We calculate the volume per atom and density of 7 crystals of two elements with r2SCAN+D3(BJ), using VASP 6.6.1, and collect the results below.

| crystal | volume per atom (Å³) | density (g/cm³) |
|---|---|---|
| BN (wurtzite) | 5.9 | 3.5 |
| SiC (wurtzite) | 10.2 | 3.3 |
| CuO (zinc blende) | 11.0 | 6.0 |
| AlPt (P2_13) | 14.3 | 12.9 |
| TiCd (P4/nmm) | 18.4 | 7.2 |
| InSe (CsCl type) | 22.8 | 7.1 |
| PbS (rock salt) | 26.2 | 7.6 |

At 12.9 g/cm³, the density of AlPt is the highest in the set. SiC has the lowest, 3.3 g/cm³. A larger volume per atom usually goes with a higher density in this set.

One exception is InSe compared with AlPt. Its volume per atom is larger (22.8 Å³ against 14.3 Å³), while its density is lower (7.1 g/cm³ against 12.9 g/cm³). Mean atomic mass divided by volume per atom gives the density. A factor of 1.6605 turns u per Å³ into g/cm³.